# Crystals that contain selenium, computed effective electron mass, mean nearest-neighbour distance, formation energy and effective hole mass

Calculated values of effective electron mass, mean nearest-neighbour distance, formation energy and effective hole mass for 17 crystals that contain selenium follow. Method: rev-vdW-DF2. Program: VASP 6.6.1.

```json
[
  {"crystal": "Ge5Sn3TeSe7 (Pm)", "electron mass (mₑ)": 0.225, "mean nearest-neighbour distance (Å)": 2.65, "formation energy (eV/atom)": -0.30, "hole mass (mₑ)": 0.358},
  {"crystal": "W2Se3S (P3m1)", "electron mass (mₑ)": 0.494, "mean nearest-neighbour distance (Å)": 2.50, "formation energy (eV/atom)": -0.65, "hole mass (mₑ)": 0.851},
  {"crystal": "MnPSe3 (C2/m)", "electron mass (mₑ)": 1.514, "mean nearest-neighbour distance (Å)": 2.32, "formation energy (eV/atom)": -0.20, "hole mass (mₑ)": 0.647},
  {"crystal": "Y2Se3 (Pnma)", "electron mass (mₑ)": 0.416, "mean nearest-neighbour distance (Å)": 2.89, "formation energy (eV/atom)": -1.95, "hole mass (mₑ)": 0.473},
  {"crystal": "MoTeSe (P-3m1)", "electron mass (mₑ)": 0.579, "mean nearest-neighbour distance (Å)": 2.61, "formation energy (eV/atom)": -0.44, "hole mass (mₑ)": 1.268},
  {"crystal": "Ga8Te2Se3S3 (Cm)", "electron mass (mₑ)": 0.136, "mean nearest-neighbour distance (Å)": 2.45, "formation energy (eV/atom)": -0.54, "hole mass (mₑ)": 0.277},
  {"crystal": "Pb2SeS (Amm2)", "electron mass (mₑ)": 0.142, "mean nearest-neighbour distance (Å)": 2.78, "formation energy (eV/atom)": -0.57, "hole mass (mₑ)": 0.216},
  {"crystal": "ZnPbSeS (R3m)", "electron mass (mₑ)": 0.470, "mean nearest-neighbour distance (Å)": 2.54, "formation energy (eV/atom)": -0.51, "hole mass (mₑ)": 0.635},
  {"crystal": "Ge7SnSe8 (Cm)", "electron mass (mₑ)": 0.227, "mean nearest-neighbour distance (Å)": 2.60, "formation energy (eV/atom)": -0.27, "hole mass (mₑ)": 0.366},
  {"crystal": "Ge4Se3S (P2_1)", "electron mass (mₑ)": 0.236, "mean nearest-neighbour distance (Å)": 2.54, "formation energy (eV/atom)": -0.28, "hole mass (mₑ)": 0.427},
  {"crystal": "GeSnTeSe (P2_1/m)", "electron mass (mₑ)": 0.192, "mean nearest-neighbour distance (Å)": 2.73, "formation energy (eV/atom)": -0.22, "hole mass (mₑ)": 0.346},
  {"crystal": "PtSn2Se2S4 (P-3m1)", "electron mass (mₑ)": 0.334, "mean nearest-neighbour distance (Å)": 2.57, "formation energy (eV/atom)": -0.42, "hole mass (mₑ)": 1.083},
  {"crystal": "BiSbTeSe2 (R3m)", "electron mass (mₑ)": 0.117, "mean nearest-neighbour distance (Å)": 2.93, "formation energy (eV/atom)": -0.25, "hole mass (mₑ)": 0.152},
  {"crystal": "PtSnSe2S2 (P2/m)", "electron mass (mₑ)": 0.331, "mean nearest-neighbour distance (Å)": 2.50, "formation energy (eV/atom)": -0.43, "hole mass (mₑ)": 0.487},
  {"crystal": "Pb8Se7S (Amm2)", "electron mass (mₑ)": 0.154, "mean nearest-neighbour distance (Å)": 3.03, "formation energy (eV/atom)": -0.58, "hole mass (mₑ)": 0.116},
  {"crystal": "Sn4SeS7 (P3m1)", "electron mass (mₑ)": 0.347, "mean nearest-neighbour distance (Å)": 2.61, "formation energy (eV/atom)": -0.49, "hole mass (mₑ)": 0.533},
  {"crystal": "Sn3Se4S2 (P3m1)", "electron mass (mₑ)": 0.304, "mean nearest-neighbour distance (Å)": 2.69, "formation energy (eV/atom)": -0.39, "hole mass (mₑ)": 0.634}
]
```

Pb8Se7S sits at the bottom in effective hole mass with 0.116 mₑ. MoTeSe sits at the top with 1.268 mₑ. Where the effective electron mass is larger, the effective hole mass is usually larger too. Y2Se3 runs against this: its effective electron mass is larger than that of Sn3Se4S2 (0.416 mₑ against 0.304 mₑ), yet its effective hole mass is smaller (0.473 mₑ against 0.634 mₑ). The effective electron mass of PtSn2Se2S4 and of PtSnSe2S2 is almost equal, 0.334 mₑ against 0.331 mₑ. The effective hole mass is not: 1.083 mₑ against 0.487 mₑ.